The table below lists the density of states near the Fermi level and degree of spin polarisation near the Fermi level of 7 crystals that contain cobalt, as calculated with r2SCAN in VASP. The geometries were taken from an earlier relaxation with PBEsol. The mean atomic mass is not a calculated result. It follows directly from the chemical formula.

| crystal | structure | mean atomic mass (u) | DOS within 0.2 eV of the Fermi level (states/eV per atom) | degree of spin polarisation (%) |
|---|---|---|---|---|
| LaCoPtSi2 | I-4m2 | 89.8 | 0.45 | 16 |
| CoCu2Ag | Pmm2 | 73.5 | 0.86 | 65 |
| TaCo6SiGe | P-6 | 70.6 | 0.72 | 61 |
| Co3Pd2RuSi3 | Amm2 | 63.9 | 0.47 | 19 |
| CoCu3 | C2/m | 62.4 | 0.48 | 40 |
| MnCoNi2 | F-43m | 57.8 | 0.91 | 70 |
| NaCoO2 | Pmmn | 28.5 | 0.50 | 57 |

The ranking by degree of spin polarisation near the Fermi level and the ranking by density of states near the Fermi level coincide for every crystal in the table. At 0.91 states/eV per atom, the density of states near the Fermi level of MnCoNi2 is the highest in this set. That of LaCoPtSi2, at 0.45 states/eV per atom, is the lowest. These results do not indicate whether each crystal can actually be made, and some of the crystals exist only on paper.